I computed maximum shift of a host atom, outward shift of the neighbours and defect formation energy for 10 point defects in crystals that contain selenium with rVV10, using the unnamed code. The results are in the table.

```
crystal,crystal structure,defect,max. shift of a host atom (Å),mean outward shift of neighbours (Å),defect formation energy (eV)
GaIn3Se3S,P3m1,"Ga vacancy, cell of 31 atoms",1.19,-0.5,2.241
Ge8Te3Se3S2,Pm,"Ge vacancy (site 5 of 8), cell of 31 atoms",1.12,0.4,0.979
Bi4Te3Se3,R3m,"Te vacancy (site 1 of 3), cell of 29 atoms",0.21,-0.2,1.560
Pt5Se8S2,Cm,"Pt-on-Se antisite (site 8 of 8), cell of 30 atoms",0.20,0.0,0.991
TiPt2SnSe8,P3m1,"Sn-on-Pt antisite (site 1 of 2), cell of 36 atoms",0.18,0.2,0.080
W2TeSe3,P-3m1,"Te vacancy, cell of 35 atoms",0.18,-0.2,1.815
Al4TeSeS2,P3m1,"S vacancy (site 2 of 2), cell of 71 atoms",0.15,-0.1,4.064
TaWSe2S2,P3m1,"W-on-Se antisite (next to 3 W), cell of 24 atoms",0.15,-0.1,5.016
W3MoTeSe7,Cm,"Mo-on-Se antisite (site 3 of 7), cell of 24 atoms",0.11,-0.1,4.728
WMoSe2S2,Pm,"S-on-Se antisite (site 4 of 4), cell of 24 atoms",0.03,0.0,-0.590
```

I find no clear relation between the maximum shift of a host atom and the outward shift of the neighbours in this table. 4 crystals contain tungsten. Their maximum shift of a host atom averages 0.12 Å, against 0.51 Å for the remaining ones. Of all entries, the Ga vacancy in GaIn3Se3S has the largest maximum shift of a host atom (1.19 Å) and the S-on-Se antisite in WMoSe2S2 the smallest (0.03 Å). Defect energies are for neutral defects, with atoms exchanged with the pure elements.